Point defects in crystals that contain strontium and their maximum shift of a host atom and maximum gap near the Fermi level

We calculate the maximum shift of a host atom and maximum gap near the Fermi level of 8 point defects in crystals that contain strontium with PBEsol in GPAW, and the following table reports the results.

```
crystal     crystal structure                                                                  defect  max. shift of a host atom (Å)  max. gap near the Fermi level (eV)
BaSrGa4Te8                 C2                              Te vacancy (site 2 of 4), cell of 27 atoms                          0.401                                 0.4
SrSe2                  I4/mcm                                            Se vacancy, cell of 23 atoms                          1.156                                 0.5
SrTiO3       cubic perovskite                                     Ti-on-Sr antisite, cell of 40 atoms                          0.055                                 1.7
SrSe                   I4/mmm     Se vacancy, +3% biaxial strain in the (001) plane, cell of 31 atoms                          0.034                                 1.7
SrWO4                  I4_1/a                                        W interstitial, cell of 25 atoms                          0.468                                 2.0
Sr3CaHF7                 Amm2                               F vacancy (site 4 of 5), cell of 23 atoms                          0.075                                 3.2
BaSrF4                 P4/mmm                                             F vacancy, cell of 23 atoms                          0.070                                 5.1
SrF2                   I4/mmm  Sr vacancy, −2.25% biaxial strain in the (001) plane, cell of 23 atoms                          0.130                                 7.1
```

We find no clear connection between the maximum shift of a host atom and the maximum gap near the Fermi level of these crystals.